# Crystals of three elements: mean nearest-neighbour distance and minimum direct gap

For 14 crystals of three elements, the mean nearest-neighbour distance and minimum direct gap listed here were obtained from calculations with PBEsol, carried out in Quantum ESPRESSO. The values of mean atomic mass are taken from the formula of each crystal and were not calculated.

<table>
<tr><th>crystal</th><th>structure</th><th>mean nearest-neighbour distance (Å)</th><th>minimum direct gap (eV)</th><th>mean atomic mass (u)</th></tr>
<tr><td>KTlI2</td><td>P-3m1</td><td>3.471</td><td>2.792</td><td>124</td></tr>
<tr><td>Ba2CaF6</td><td>P-3m1</td><td>2.477</td><td>6.570</td><td>48</td></tr>
<tr><td>RbTcO4</td><td>I4_1/a</td><td>1.918</td><td>3.520</td><td>41</td></tr>
<tr><td>In2CdS4</td><td>spinel</td><td>2.550</td><td>1.301</td><td>67</td></tr>
<tr><td>MgSnAs2</td><td>I-42d</td><td>2.615</td><td>0.473</td><td>73</td></tr>
<tr><td>YGa3N4</td><td>P-43m</td><td>2.009</td><td>1.867</td><td>44</td></tr>
<tr><td>Ca2SeS</td><td>P-4m2</td><td>2.732</td><td>3.076</td><td>48</td></tr>
<tr><td>ScOF</td><td>P2_1/c</td><td>2.081</td><td>4.691</td><td>27</td></tr>
<tr><td>Zr3HfS8</td><td>P-4m2</td><td>2.532</td><td>0.746</td><td>59</td></tr>
<tr><td>Hg2P3Cl</td><td>C2/c</td><td>2.412</td><td>1.596</td><td>88</td></tr>
<tr><td>InBN2</td><td>I-42d</td><td>1.746</td><td>1.876</td><td>38</td></tr>
<tr><td>CaZn2N2</td><td>P-3m1</td><td>2.154</td><td>0.795</td><td>40</td></tr>
<tr><td>MgCdSe2</td><td>P-4m2</td><td>2.587</td><td>1.401</td><td>74</td></tr>
<tr><td>MgPbS2</td><td>P-4m2</td><td>2.560</td><td>1.780</td><td>74</td></tr>
</table>

At the upper end of the range in mean nearest-neighbour distance stands KTlI2, with 3.471 Å. At the lower end stands InBN2, with 1.746 Å. As a rule, the mean nearest-neighbour distance and the mean atomic mass rise together in this table, although individual crystals may depart from this. An exception is found in Ca2SeS and Hg2P3Cl. The mean nearest-neighbour distance of Ca2SeS is larger (2.732 Å against 2.412 Å), but its mean atomic mass, at 48 u, is lower than that of Hg2P3Cl, at 88 u.